Each of the 13 carbon-doped crystals in the table was calculated with PBEsol in Quantum ESPRESSO 7.5, and the columns give the resulting substitution energy, change in volume per atom and distance to the site's neighbours.

| crystal | crystal structure | defect | substitution energy (eV) | change in volume (%) | mean distance to neighbours (Å) |
|---|---|---|---|---|---|
| CaGaN | P4/nmm | C-doped, cell of 24 atoms | 3.46 | 1.38 | 1.8610 |
| BaSrBrN | R3m | C-doped, cell of 28 atoms | 3.84 | 1.36 | 2.7759 |
| Sc5AlN6 | P2/m | C-doped, cell of 24 atoms | 4.19 | 0.93 | 2.2400 |
| ScN | rock salt | C-doped, cell of 32 atoms | 4.19 | 0.73 | 2.2551 |
| YSc2InN4 | Pmmm | C-doped, cell of 32 atoms | 3.78 | 0.59 | 2.3217 |
| Sc4AlN5 | R-3m | C-doped, cell of 40 atoms | 4.19 | 0.56 | 2.2400 |
| HfN | rock salt | C-doped, cell of 32 atoms | 1.40 | 0.48 | 2.2375 |
| InN | zinc blende | C-doped, cell of 32 atoms | 3.16 | 0.45 | 2.1596 |
| GaIn3N4 | P3m1 | C-doped, cell of 32 atoms | 3.19 | 0.40 | 2.1451 |
| V2N | P-31m | C-doped, cell of 27 atoms | 1.63 | 0.38 | 1.9869 |
| Li3Zr2Ir3B | R3m | C-doped, cell of 36 atoms | 0.90 | −0.51 | 2.0541 |
| Ga2AsN | R3m | C-doped, cell of 28 atoms | 1.14 | −0.64 | 2.0452 |
| Al4As3P | Pmm2 | C-doped, −2.4% biaxial strain in the (001) plane, cell of 32 atoms | 2.07 | −2.12 | 1.9858 |

Most crystals with a larger change in volume per atom also show a higher substitution energy, although the pattern is not strict. C-doped CaGaN has a larger change in volume per atom than C-doped Sc4AlN5 (1.38 % against 0.56 %), yet its substitution energy is lower: 3.46 eV against 4.19 eV. C-doped BaSrBrN and C-doped ScN also break the tendency: C-doped BaSrBrN has the larger change in volume per atom, 1.36 % compared with 0.73 %, while its substitution energy of 3.84 eV is lower than the 4.19 eV of C-doped ScN. For the 4 crystals that contain scandium, the mean substitution energy comes to 4.09 eV. The remaining crystals average 2.31 eV.

Defect energies are for neutral defects, with atoms exchanged with the pure elements.